For 9 crystals of space group R-3m that contain oxygen, the maximum atomic spin moment and density given in the table were obtained from r2SCAN calculations performed with the unnamed code. The column of mean atomic masses is derived from the formulas and is not a result of the calculations.

```
crystal	max. spin moment of an atom (μB)	density (g/cm³)	mean atomic mass (u)
MnPdO2	3.5	7.0	48.3
RbErO2	3.0	7.0	71.2
CaLi2Mn3O8	2.5	3.6	24.8
Fe4C3O	1.9	6.8	34.4
BaNi4O8	1.6	4.7	38.5
VSnO2	1.6	6.2	50.4
VPbO2	1.6	8.3	72.5
NiCuO2	1.1	6.2	38.6
Sc3GaCu2O8	0.7	4.7	32.8
```

The density ranges from 3.6 g/cm³ for CaLi2Mn3O8 to 8.3 g/cm³ for VPbO2. Across the table, the density generally follows the mean atomic mass: where the mean atomic mass is higher, the density is usually higher too. Not all pairs follow the trend. For VSnO2, the mean atomic mass is higher than for Fe4C3O (50.4 u against 34.4 u), while the density of VSnO2 (6.2 g/cm³) is lower than that of Fe4C3O (6.8 g/cm³). The volume per atom accounts for the order of the densities. With 13.52 Å³ against 8.40 Å³, the atoms of VSnO2 occupy more space than those of Fe4C3O, which makes VSnO2 the less dense crystal despite its heavier atoms.